Table of linear thermal expansion coefficient at 300 K and Poisson's ratio for crystals that contain silver

Below are 10 crystals that contain silver with their linear thermal expansion coefficient at 300 K and Poisson's ratio. Each value was calculated in UPET with PET-OMAD-S.

```
crystal      structure  linear thermal expansion at 300 K (×10⁻⁶/K)  Poisson's ratio
SrAg            P4/mmm                                         25.3           0.2700
AgIr3       Cu3Au type                                          9.4           0.3174
Ca2AgPd2          Immm                                         14.3           0.3410
Al3Ag            P-6m2                                         16.7           0.3765
MgCdAg2        Heusler                                         22.6           0.3752
Mg3CdAg4         Im-3m                                         23.0           0.3481
MgAgSb    half-Heusler                                         20.0           0.3861
Al3Ag           P4/mmm                                         20.0           0.3290
GaAgO2            R-3m                                          9.1           0.3583
Ag2BrCl         P4/mmm                                         31.4           0.4184
```

Knowing the Poisson's ratio of a crystal here does not help predict its linear thermal expansion coefficient at 300 K. The Poisson's ratio is highest for Ag2BrCl and lowest for SrAg. The values are 0.4184 and 0.2700.